# Calculated density and volume per atom of crystals of space group P4/mmm

Below are 13 crystals of space group P4/mmm with their density and volume per atom. The values come from calculations with r2SCAN, run in the unnamed code.

\begin{tabular}{lrr}
\hline
crystal & density (g/cm³) & volume per atom (Å³) \\
\hline
HfTi2PbO6 & 8.32 & 11.5 \\
Al2PN & 3.31 & 12.4 \\
KLaNb2O6 & 5.82 & 13.1 \\
HfNbPb2O6 & 9.44 & 13.8 \\
Nb5V4W & 8.86 & 16.0 \\
Ti4Al5Ag & 4.48 & 16.1 \\
TiAl2Ag & 5.40 & 16.1 \\
YSb2BrO4 & 6.06 & 16.3 \\
Ti6AgAu & 7.32 & 16.8 \\
PtSiGe & 9.59 & 17.1 \\
Th2AsP & 10.09 & 23.4 \\
MgZnTe2 & 5.73 & 25.0 \\
CsPbI2Br & 4.68 & 47.8 \\
\hline
\end{tabular}

The density and the volume per atom show no clear relation in this table. Density equals mean atomic mass over volume per atom. If the mass is in u and the volume in Å³, the ratio times 1.6605 gives g/cm³. The volume per atom is largest for CsPbI2Br (47.8 Å³) and smallest for HfTi2PbO6 (11.5 Å³).